## Crystals that contain barium: shear modulus, minimum optical phonon frequency and bulk modulus

We calculate the shear modulus, minimum optical phonon frequency and bulk modulus of 11 crystals that contain barium with PET-OMat-S, using UPET, and collect the results in the table below.

| crystal | structure | shear modulus (GPa) | min. optical phonon at Γ (cm⁻¹) | bulk modulus (GPa) |
|---|---|---|---|---|
| BaTiO3 | cubic perovskite | 104.0 | -254 | 160.02 |
| Ba2Pd4Si3P | P4mm | 42.0 | 71 | 76.68 |
| BaSnP2O8 | P-3m1 | 35.0 | -110 | 68.39 |
| BaHfAs2 | R-3m | 37.5 | 77 | 64.86 |
| BaMoS3 | P6_3/mmc | 16.8 | -57 | 48.88 |
| BaCa7Zn4S12 | Pm | 24.5 | 41 | 48.62 |
| Ba2Ca3As2O2 | I4/mmm | 26.6 | 47 | 42.83 |
| BaHfSb2 | I4/mmm | 18.2 | -97 | 39.85 |
| Ba3SeS2 | P-3m1 | 22.9 | 59 | 39.47 |
| BaCrSb2 | I4/mmm | 18.6 | -102 | 34.69 |
| CsBa2PCl2 | P-6m2 | 10.8 | 28 | 22.79 |

Crystals with a higher bulk modulus tend to have a higher shear modulus as well, although the trend is not strict. The tendency does not hold for BaMoS3 and Ba3SeS2. With a bulk modulus of 48.88 GPa, BaMoS3 exceeds Ba3SeS2 (39.47 GPa) in this respect, but its shear modulus of 16.8 GPa is lower than that of Ba3SeS2, which is 22.9 GPa. Of all crystals listed, BaTiO3 shows the highest shear modulus, at 104.0 GPa, while CsBa2PCl2 shows the lowest, at 10.8 GPa. The mean shear modulus is 55.2 GPa among the 3 crystals that contain oxygen and 23.9 GPa among the others.

We mark imaginary frequencies with a minus sign in the phonon table. Their presence shows that this form of the structure is not stable.